**Formation energy, volume per atom and effective electron mass of crystals that contain scandium: calculated values**

I ran PBE calculations in CP2K for 13 crystals that contain scandium, and the table gives their formation energy, volume per atom and effective electron mass.

\begin{tabular}{lrrr}
\hline
crystal & formation energy (eV/atom) & volume per atom (Å³) & electron mass (mₑ) \\
\hline
ScGaInN3 (P3m1) & -0.52 & 11.54 & 0.16 \\
ScIn3O6 (R3) & -2.00 & 13.07 & 0.26 \\
Sc3GaIn2N6 (Cm) & -0.90 & 14.61 & 0.28 \\
Y2ScAl2N5 (R3m) & -1.33 & 14.49 & 0.30 \\
YSc3InN5 (Imm2) & -1.45 & 12.52 & 0.30 \\
Sc4InN5 (Immm) & -1.51 & 11.85 & 0.31 \\
ScAlGa2O6 (R3) & -2.49 & 10.22 & 0.35 \\
YScAl2N4 (Pmm2) & -1.39 & 10.95 & 0.35 \\
YScGaN3 (Imm2) & -1.16 & 12.22 & 0.37 \\
LuScAl2O6 (P-3m1) & -3.23 & 11.09 & 0.41 \\
ScAgO2 (R3m) & -2.18 & 13.51 & 0.43 \\
Sc2O3 (R-3c) & -3.53 & 11.88 & 1.73 \\
ScTaO4 (P2\_1) & -3.21 & 11.02 & 2.32 \\
\hline
\end{tabular}

The largest effective electron mass in the table belongs to ScTaO4 (2.32 mₑ), the smallest to ScGaInN3 (0.16 mₑ). Where the effective electron mass is larger, the formation energy is mostly lower. The tendency does not hold for YScGaN3 and ScIn3O6. With 0.37 mₑ against 0.26 mₑ, YScGaN3 has the larger effective electron mass, but its formation energy, -1.16 eV/atom, is higher than that of ScIn3O6, -2.00 eV/atom. For the crystals that contain oxygen, 6 in all, the mean effective electron mass comes to 0.92 mₑ, against 0.30 mₑ for the remaining ones.